For 8 crystals of space group P3m1, the table gives the bulk modulus and minimum optical phonon frequency as PBE calculations in VASP 6.6.1 yield them.

```
crystal     bulk modulus (GPa)  min. optical phonon at Γ (cm⁻¹)
Zn6Te2Se3S                52.2                               21
Mg2Zn3CdO6               152.9                               55
MgGeN2                   127.8                              157
Cd2AsBr                   18.9                               31
ZnSiN2                   166.5                              164
CuAgBr2                   33.0                               25
Zn2BeSeS2                 70.0                               57
GaInSbN                   62.9                               55
```

Crystals with a higher bulk modulus tend to have a higher minimum optical phonon frequency as well. One exception involves Zn6Te2Se3S and Cd2AsBr. Although Zn6Te2Se3S has the higher bulk modulus, with 52.2 GPa against 18.9 GPa, its minimum optical phonon frequency of 21 cm⁻¹ is lower than that of Cd2AsBr, 31 cm⁻¹. ZnSiN2 has the highest bulk modulus in the table, 166.5 GPa, and Cd2AsBr the lowest, 18.9 GPa. Averaged over the 3 crystals that contain nitrogen, the bulk modulus comes to 119.1 GPa, compared with 65.4 GPa for the rest.